The table lists elastic constant C11 and maximum zone-centre phonon frequency without LO shift for 11 crystals that contain antimony. I calculated every value with PBEsol, running VASP 6.6.1.

| crystal | C11 (GPa) | max. phonon at Γ, no LO shift (cm⁻¹) |
|---|---|---|
| Rb3Sb (P6_3/mmc) | 20.18 | 93 |
| RbCdSb (P4/nmm) | 48.48 | 143 |
| NaCdSb (P4/nmm) | 68.42 | 161 |
| Na3SbTe4 (Pm-3m) | 89.28 | 190 |
| TlCdSbS (R3m) | 68.05 | 229 |
| In5SbP4 (R3m) | 83.17 | 319 |
| AlGa2Sb3 (P3m1) | 98.34 | 320 |
| Al3BSb4 (P-4m2) | 108.54 | 494 |
| TlSbO3 (R-3) | 138.98 | 635 |
| GaBSbP (P3m1) | 192.61 | 669 |
| K2SrSb2O7 (I4/mmm) | 241.54 | 739 |

In terms of maximum zone-centre phonon frequency without LO shift, the range runs from 93 cm⁻¹ for Rb3Sb up to 739 cm⁻¹ for K2SrSb2O7. Where the maximum zone-centre phonon frequency without LO shift is higher, the elastic constant C11 tends to be higher too. TlCdSbS doesn't follow this. Its maximum zone-centre phonon frequency without LO shift is higher than that of NaCdSb (229 cm⁻¹ against 161 cm⁻¹), yet its elastic constant C11, 68.05 GPa, is lower than the 68.42 GPa of NaCdSb. A mean maximum zone-centre phonon frequency without LO shift of 178 cm⁻¹ holds for the 3 crystals that contain cadmium, compared with 432 cm⁻¹ for the others.